# Table of outward shift of the neighbours and defect formation energy for point defects in crystals that contain nitrogen

Listed here are 12 point defects in crystals that contain nitrogen and their outward shift of the neighbours and defect formation energy, each value calculated by UPET with PET-OMat-S.

| crystal | crystal structure | defect | mean outward shift of neighbours (Å) | defect formation energy (eV) |
|---|---|---|---|---|
| Al3InN4 | P3m1 | Al vacancy (site 5 of 6), cell of 47 atoms | 0.32 | 8.704 |
| Si3N4 | P6_3/m | Si vacancy, cell of 41 atoms | 0.12 | 8.554 |
| NbW2CN2 | P3m1 | W vacancy (next to 3 C and 3 N), cell of 23 atoms | 0.08 | 2.785 |
| Zr3Ti2N5 | R-3m | N vacancy (site 1 of 3), cell of 39 atoms | 0.07 | 2.954 |
| Zr6HfC2N5 | Cm | N vacancy (site 5 of 5), cell of 27 atoms | 0.07 | 3.382 |
| ZrHf3N4 | P4/mmm | Zr-on-Hf antisite (site 2 of 2), cell of 32 atoms | 0.04 | -0.040 |
| Zr2HfN3 | P-3m1 | N vacancy (next to 3 Hf and 3 Zr), cell of 23 atoms | 0.04 | 3.456 |
| Sc4InN5 | R-3m | N vacancy (site 1 of 3), cell of 29 atoms | 0.03 | 1.963 |
| Al6PN5 | Cm | Al vacancy (site 1 of 6), cell of 35 atoms | 0.03 | 1.702 |
| TaWMo2N4 | P2/m | W-on-Mo antisite (site 1 of 2), cell of 32 atoms | -0.01 | 0.457 |
| TiNb2MoN4 | P3m1 | Mo-on-Nb antisite (site 2 of 2), cell of 32 atoms | -0.02 | 0.969 |
| Ge3Sn3N8 | P-6 | Ge-on-Sn antisite, cell of 28 atoms | -0.16 | -0.797 |

On the whole, defect formation energy follows outward shift of the neighbours: the larger the outward shift of the neighbours, the higher the defect formation energy, with exceptions. Compare the W vacancy in NbW2CN2 and the N vacancy in Zr2HfN3. The W vacancy in NbW2CN2 has a larger outward shift of the neighbours (0.08 Å vs 0.04 Å), but its defect formation energy is lower: 2.785 eV vs 3.456 eV. The Al vacancy in Al3InN4 has the highest defect formation energy at 8.704 eV. The Ge-on-Sn antisite in Ge3Sn3N8 has the lowest defect formation energy at -0.797 eV. Each defect is neutral, and its energy is for atoms exchanged with the pure elements.